For 9 films that contain sulfur, the band gap and electron affinity were calculated with r2SCAN+D4 using the unnamed code. The results are given in the table below.

| crystal | crystal structure | film | band gap (eV) | electron affinity (eV) |
|---|---|---|---|---|
| Ag2S3(100) | Fdd2 | 6.0 Å | 1.1 | 4.6 |
| Ga4CdBi4S(010) | R3m | 8.9 Å | 0.7 | 3.8 |
| In2S3(10-10) | R-3c | 7.6 Å | 2.0 | 4.7 |
| InAg2BS4(100) | I-4 | 5.5 Å | 1.3 | 4.3 |
| Cu2SiS3(110) | Cmc2_1 | 16.3 Å | 1.5 | 3.9 |
| CdS(10-10) | wurtzite | 10.7 Å | 1.9 | 4.3 |
| CaCu2S2(11-20) | P-3m1 | 15.4 Å | 1.6 | 2.4 |
| ZnBe3TeSe2S(010) | Cm | 15.2 Å | 2.1 | 3.8 |
| AgGaS2(110) | I-42d | 8.2 Å | 2.2 | 4.0 |

In this set of crystals, the electron affinity varied without any apparent dependence on the band gap. The largest band gap in the set belonged to AgGaS2(110), at 2.2 eV, while Ga4CdBi4S(010) had the smallest band gap, at 0.7 eV.